Below are formation energy, volume per atom, minimum direct gap and effective hole mass for 9 crystals of space group Cm. All numbers come from PBE calculations run in VASP 6.6.1.

| crystal | formation energy (eV/atom) | volume per atom (Å³) | minimum direct gap (eV) | hole mass (mₑ) |
|---|---|---|---|---|
| ZnPb4Te3S2 | -0.3879 | 32.767 | 1.3 | 0.855 |
| Al5InSb5As | -0.1912 | 29.958 | 0.5 | 0.129 |
| Zn3HgTe2SeS | -0.4497 | 27.226 | 0.3 | 0.107 |
| Al2Ga2SbAs3 | -0.3384 | 25.143 | 0.5 | 0.107 |
| ZrHf2SiS8 | -1.1355 | 23.684 | 1.2 | 1.427 |
| Al5GaP6 | -0.5904 | 20.867 | 2.0 | 0.408 |
| GeSn5O6 | -1.2487 | 18.289 | 1.2 | 1.522 |
| Be3HgS4 | -0.6962 | 17.268 | 1.8 | 0.649 |
| La2LuAlO6 | -3.2843 | 14.789 | 3.4 | 1.950 |

Sorting by volume per atom puts the crystals roughly, but not strictly, in order of rising formation energy. ZnPb4Te3S2 and Al5InSb5As go against this: ZnPb4Te3S2 has the larger volume per atom (32.767 Å³ against 29.958 Å³), yet its formation energy is lower, -0.3879 eV/atom against -0.1912 eV/atom. The volume per atom ranges from 14.789 Å³ for La2LuAlO6 to 32.767 Å³ for ZnPb4Te3S2.